Calculated birefringence, refractive index and volume per atom: crystals that contain oxygen

The table below lists the birefringence, refractive index and volume per atom of 10 crystals that contain oxygen, calculated with r2SCAN in the unnamed plane-wave code.

\begin{tabular}{lrrrr}
\hline
crystal & structure & birefringence, extraordinary less ordinary index & long-wavelength refractive index & volume per atom (Å³) \\
\hline
BaWO4 & I4\_1/a & -0.001 & 1.81 & 16.8 \\
ZrO2 & P4\_2/mnm & 0.130 & 2.16 & 12.9 \\
LaYV2O8 & I-4 & -0.080 & 2.13 & 12.6 \\
Ba2ScTaO6 & Fm-3m & 0.000 & 2.13 & 14.0 \\
TiGeO4 & P6\_3mc & 0.003 & 1.59 & 22.5 \\
Ac2BrClO2 & P4mm & -0.038 & 1.98 & 22.6 \\
GaIn3O6 & R3 & -0.052 & 2.10 & 11.9 \\
Ca2CdO3 & P-3m1 & -0.033 & 2.00 & 13.5 \\
HfSiO4 & P-6m2 & 0.007 & 1.47 & 22.9 \\
BaTiO3 & cubic perovskite & 0.000 & 2.46 & 12.7 \\
\hline
\end{tabular}

With 22.9 Å³, the volume per atom of HfSiO4 is the largest in this table. The volume per atom of GaIn3O6, 11.9 Å³, is the smallest. Crystals with a larger volume per atom tend to have a lower refractive index.

One exception is ZrO2, whose volume per atom of 12.9 Å³ is larger than the 11.9 Å³ of GaIn3O6, whilst its refractive index, 2.16, is higher than 2.10. Ac2BrClO2 (volume per atom 22.6 Å³, refractive index 1.98) and HfSiO4 (volume per atom 22.9 Å³, refractive index 1.47) show that two crystals with nearly equal volume per atom can differ clearly in refractive index.